## Crystals that contain germanium compared by minimum direct gaps

Using mBJ as implemented in VASP 6.6.1, we obtain the minimum direct gaps of 10 crystals that contain germanium, shown in the table. The calculations start from structures relaxed with PBE. The mean atomic mass follows from the formula alone and is not a result of the calculations.

```json
[
  {"crystal": "Si3GeO8", "structure": "P-4", "mean atomic mass (u)": 24, "minimum direct gap (eV)": 7.9},
  {"crystal": "SiGeO4", "structure": "P-3m1", "mean atomic mass (u)": 27, "minimum direct gap (eV)": 6.3},
  {"crystal": "Sc2SiGeO7", "structure": "Cm", "mean atomic mass (u)": 28, "minimum direct gap (eV)": 5.8},
  {"crystal": "HfGe3F10", "structure": "Pmmm", "mean atomic mass (u)": 42, "minimum direct gap (eV)": 4.0},
  {"crystal": "SiGe3O8", "structure": "P2", "mean atomic mass (u)": 31, "minimum direct gap (eV)": 3.9},
  {"crystal": "ZrHf2GeO8", "structure": "Amm2", "mean atomic mass (u)": 54, "minimum direct gap (eV)": 3.9},
  {"crystal": "Ge2SiN4", "structure": "R3m", "mean atomic mass (u)": 33, "minimum direct gap (eV)": 3.2},
  {"crystal": "ZrSi2GeO8", "structure": "Pm", "mean atomic mass (u)": 29, "minimum direct gap (eV)": 2.7},
  {"crystal": "HfTi2GeO8", "structure": "P422", "mean atomic mass (u)": 40, "minimum direct gap (eV)": 1.9},
  {"crystal": "GeSn2S3", "structure": "P-3m1", "mean atomic mass (u)": 68, "minimum direct gap (eV)": 0.4}
]
```

- Of all crystals listed, Si3GeO8 shows the largest minimum direct gap, at 7.9 eV, while GeSn2S3 shows the smallest, at 0.4 eV.
- A higher mean atomic mass largely goes together with a smaller minimum direct gap, though not for every pair of crystals.
- The tendency does not hold for HfGe3F10 and ZrSi2GeO8. With a mean atomic mass of 42 u, HfGe3F10 exceeds ZrSi2GeO8 (29 u) in this respect, but its minimum direct gap of 4.0 eV is larger than that of ZrSi2GeO8, which is 2.7 eV.
- Separating the 6 crystals that contain silicon from the rest gives mean values of minimum direct gap of 5.0 eV and 2.5 eV, respectively.